What follows is a table of 14 crystals of the CsCl type. The elastic constant C12, longitudinal speed of sound and lattice parameter a in it were calculated at the PET-MAD-S 1.6 level with UPET.

```
crystal  C12 (GPa)  longitudinal speed of sound (km/s)   a (Å)
GaRu           141                                 5.2  2.9982
AlPd           133                                 5.3  3.0514
LuAu            77                                 3.1  3.4933
MgRh            76                                 5.4  3.0868
YAu             57                                 3.4  3.5989
ScCd            53                                 4.3  3.5324
YCd             53                                 4.1  3.7376
LaAg            49                                 2.9  3.7959
YHg             48                                 3.2  3.7158
LaHg            46                                 2.7  3.9001
LaCd            46                                 3.0  3.9188
YZn             45                                 4.4  3.5682
LiLu            40                                 3.5  3.5540
LaMg            29                                 3.6  3.9823
```

On the whole, lattice parameter a and elastic constant C12 move in opposite directions here. Where the lattice parameter a is larger, the elastic constant C12 is usually lower. LaAg and LiLu go against the trend. The lattice parameter a is larger for LaAg (3.7959 Å versus 3.5540 Å), but the elastic constant C12 of LaAg (49 GPa) is higher than that of LiLu (40 GPa). The elastic constant C12 ranges from 29 GPa for LaMg up to 141 GPa for GaRu.